# Crystals that contain yttrium compared by shear modulus, bulk modulus and band gap

The table lists the shear modulus, bulk modulus and band gap of 17 crystals that contain yttrium, all calculated with PBE in the unnamed plane-wave code.

```
crystal           structure  shear modulus (GPa)  bulk modulus (GPa)  band gap (eV)
LiY6In                P-6m2                 20.1                39.3          0.000
Y2BiSb               P4/mmm                 33.8                57.2          0.000
La2YScO6                 Pm                 28.3                57.6          3.477
YGa3             Cu3Au type                 37.5                66.6          0.000
Y3ScCu4               Im-3m                 34.7                73.5          0.000
YP                rock salt                 59.2                85.8          0.000
YHO2                 Pmn2_1                 55.2                99.4          4.827
LaYTa2O8                 C2                 57.5               132.5          4.106
Y2ScBN4              I4/mmm                 80.9               134.4          0.000
YVO3       cubic perovskite                 49.9               136.1          0.000
YInO3                   R32                 57.1               143.3          2.538
YGaO3                   R32                 58.5               158.7          3.021
YAlO3                   R32                 73.4               171.1          4.138
Y2Sc3GaN6              C2/m                 97.2               176.5          0.483
LuYAl2O6               Imm2                 95.7               186.2          4.529
YAl3N4                 Cmmm                136.2               208.9          1.755
YAl5N6                 C2/m                144.7               216.1          1.993
```

The bulk modulus and the shear modulus largely go together: a higher bulk modulus usually comes with a higher shear modulus. YVO3 and YP provide a counterexample. The bulk modulus of YVO3 is higher (136.1 GPa against 85.8 GPa), but the shear modulus of YVO3 is lower (49.9 GPa against 59.2 GPa). A mean bulk modulus of 195.6 GPa belongs to the 4 crystals that contain aluminium, and one of 104.7 GPa to all the others.

It is worth keeping in mind that PBE tends to give band gaps smaller than those found in measurements.